### Work function and density of states near the Fermi level of films that contain titanium

The work function and density of states near the Fermi level of 10 films that contain titanium were calculated with PW91 in VASP 6.6.1 and are listed below. All structures were first relaxed with PBE.

| crystal | crystal structure | film | work function (eV) | DOS within 0.2 eV of the Fermi level (states/eV per atom) |
|---|---|---|---|---|
| Ti2SiGe3(100) | C2 | 6.5 Å | 4.294 | 0.683 |
| TiMnCo2(110) | Heusler | 6.2 Å | 4.531 | 0.935 |
| TiAlCu2(110) | P4mm | 10.3 Å | 4.263 | 0.768 |
| TiSiGe(100) | Fdd2 | 3.7 Å | 4.004 | 0.664 |
| TiSi2(001) | Cmcm | 12.5 Å | 4.460 | 0.294 |
| TiMo5(100) | P2/m | 11.0 Å | 3.861 | 0.925 |
| Zr3Ti2C5(010) | C2/m | 9.2 Å | 4.045 | 0.176 |
| TiVC2(10-10) | R-3m | 5.2 Å | 4.118 | 0.594 |
| TiMoC2(10-10) | R-3m | 4.4 Å | 4.375 | 0.530 |
| TiAlAs(010) | Fdd2 | 11.1 Å | 3.869 | 0.703 |

Range of the density of states near the Fermi level: from 0.176 states/eV per atom for Zr3Ti2C5(010) to 0.935 states/eV per atom for TiMnCo2(110). Work function and density of states near the Fermi level appear unrelated in these data. For the 3 crystals that contain carbon, the density of states near the Fermi level averages 0.433 states/eV per atom. For the remaining crystals it averages 0.710 states/eV per atom.